6 crystals that contain cobalt, each with its mean nearest-neighbour distance and Drude plasma energy. The numbers come from my PBE calculations in VASP 6.6.1.

| crystal | mean nearest-neighbour distance (Å) | Drude plasma energy (eV) |
|---|---|---|
| ZrCoRuSi2 (I-4m2) | 2.45 | 4.31 |
| Al3CoRh2 (P-3m1) | 2.53 | 4.46 |
| MnCo3 (P-6m2) | 2.46 | 5.64 |
| CoNi2Pd (Cmmm) | 2.58 | 5.90 |
| CoNiPt (I4mm) | 2.53 | 6.25 |
| Al4Co (R-3m) | 2.60 | 7.15 |

The mean nearest-neighbour distance is largest for Al4Co, with 2.60 Å, and smallest for ZrCoRuSi2, with 2.45 Å. The Drude plasma energy and the mean nearest-neighbour distance tend to rise together in this table. Compare MnCo3 and Al3CoRh2. The Drude plasma energy of MnCo3 is higher (5.64 eV against 4.46 eV), but its mean nearest-neighbour distance, 2.46 Å, is smaller than that of Al3CoRh2, 2.53 Å.